**Bulk modulus, elastic constant C44 and Young's modulus in crystals of space group P-43m**

Below are bulk modulus, elastic constant C44 and Young's modulus for 18 crystals of space group P-43m. The values come from PET-OMAD-S calculations run in UPET 0.3.1.

| crystal | bulk modulus (GPa) | C44 (GPa) | Young's modulus (GPa) |
|---|---|---|---|
| AlB3N4 | 304 | 273.83 | 547.33 |
| Ga4SbN3 | 117 | 71.70 | 149.31 |
| In4PN3 | 107 | 51.06 | 103.49 |
| Al4SbP3 | 72 | 47.53 | 94.22 |
| In7Au4Sb | 70 | 12.63 | 36.76 |
| Mg3Cu3As4 | 69 | 8.98 | 28.28 |
| GaIn3P4 | 67 | 42.35 | 83.19 |
| Mg3Sb2P4 | 53 | 4.74 | 21.06 |
| Cd3HgSe4 | 51 | 22.00 | 40.67 |
| SiSn7 | 44 | 22.06 | 46.42 |
| Mg4TeSe3 | 42 | 16.09 | 30.11 |
| TaCu3S4 | 42 | 17.96 | 61.52 |
| AlGa3Bi4 | 40 | 23.71 | 45.47 |
| TaCu3Se4 | 36 | 17.81 | 53.63 |
| CaLi3GaTe4 | 33 | 16.50 | 41.29 |
| TaCu3Te4 | 32 | 18.91 | 47.15 |
| Ca4SiBr4 | 28 | 2.54 | 14.29 |
| Li3NbS4 | 11 | 3.03 | 14.91 |

Crystals with a higher elastic constant C44 mostly have a higher Young's modulus as well. Against the trend, AlGa3Bi4 has a higher elastic constant C44 than TaCu3S4, 23.71 GPa against 17.96 GPa, and a Young's modulus that is lower, 45.47 GPa against 61.52 GPa. The same break shows for Cd3HgSe4 against TaCu3Se4. With the higher elastic constant C44, 22.00 GPa against 17.81 GPa, Cd3HgSe4 still has a Young's modulus that is lower, 40.67 GPa against 53.63 GPa.